Results for point defects in crystals that contain cobalt: outward shift of the neighbours, maximum shift of a host atom and defect formation energy

The table lists 12 point defects in crystals that contain cobalt together with their outward shift of the neighbours, maximum shift of a host atom and defect formation energy. All values were calculated with PET-OMat-S in UPET.

| crystal | crystal structure | defect | mean outward shift of neighbours (Å) | max. shift of a host atom (Å) | defect formation energy (eV) |
|---|---|---|---|---|---|
| CoPd | R-3m | Pd-on-Co antisite, cell of 32 atoms | 0.056 | 0.061 | -0.07 |
| FeCoPd | Imm2 | Pd-on-Co antisite, cell of 27 atoms | 0.040 | 0.055 | -0.20 |
| Mn2Co21B6 | Fm-3m | Mn-on-Co antisite (12-fold site), cell of 29 atoms | 0.015 | 0.021 | -0.08 |
| MnFe2Co6Si3 | I4/mmm | Fe-on-Si antisite (site 1 of 2), cell of 24 atoms | 0.014 | 0.019 | 1.40 |
| CoNiCu | P3m1 | Ni-on-Co antisite, cell of 27 atoms | 0.004 | 0.011 | -0.09 |
| FeCo | P4/mmm | Fe-on-Co antisite, −3.6% biaxial strain in the (001) plane, cell of 32 atoms | 0.001 | 0.006 | 0.13 |
| MnCoNi6 | P4/mmm | Ni-on-Mn antisite, cell of 32 atoms | -0.015 | 0.020 | 0.50 |
| CoNiSi4 | C2/m | Si vacancy (site 2 of 4), cell of 35 atoms | -0.021 | 0.098 | 1.89 |
| V2Co3Si4 | P-3m1 | Co vacancy (next to 8 Si), cell of 35 atoms | -0.033 | 0.081 | 2.49 |
| YGa5Co | P4/mmm | Co vacancy, cell of 27 atoms | -0.054 | 0.058 | 1.61 |
| FeCo2Ni4Pt | P-4m2 | Pt vacancy, cell of 31 atoms | -0.059 | 0.063 | 2.04 |
| MnCo2Ge | Heusler | Co vacancy, cell of 31 atoms | -0.077 | 0.098 | 0.80 |

For most crystals here, the defect formation energy and the outward shift of the neighbours change in opposite directions. A higher defect formation energy usually comes with a smaller outward shift of the neighbours. The Si vacancy in CoNiSi4 and the Co vacancy in MnCo2Ge go against this tendency. The Si vacancy in CoNiSi4 has the higher defect formation energy of the two (1.89 eV and 0.80 eV), but its outward shift of the neighbours of -0.021 Å is larger than that of the Co vacancy in MnCo2Ge, which is -0.077 Å. The defect formation energy is highest for the Co vacancy in V2Co3Si4 (2.49 eV) and lowest for the Pd-on-Co antisite in FeCoPd (-0.20 eV).

Two points apply to the defects. They are neutral, and their energies are for exchange of atoms with the pure elements.